## Computed Young's modulus and minimum direct gap of selected crystals of space group Pmn2_1

The Young's modulus and minimum direct gap in this table were calculated for 15 crystals of space group Pmn2_1 with PBEsol. The calculations were run in GPAW.

```
crystal,Young's modulus (GPa),minimum direct gap (eV)
AlCuTe2,61,0.2
FeTeS,234,0.5
LiBiPCl,47,0.6
FePI,168,0.7
CuBiPCl,51,0.8
Al2SbAs,85,0.8
RuAsP,314,0.8
CdPbSe2,46,1.0
Ga2AsCl,26,1.0
OsTeSe,221,1.0
GaInSe2,57,1.1
RuTeSe,197,1.1
GaInSeS,59,1.3
LiGaS2,46,1.5
MgZnO2,116,1.8
```

The Young's modulus ranges from 26 GPa for Ga2AsCl to 314 GPa for RuAsP. For the crystals listed, the minimum direct gap and the Young's modulus appear to be unrelated in any clear way. Among the 4 crystals that contain gallium, the Young's modulus averages 47 GPa, while the others average 140 GPa.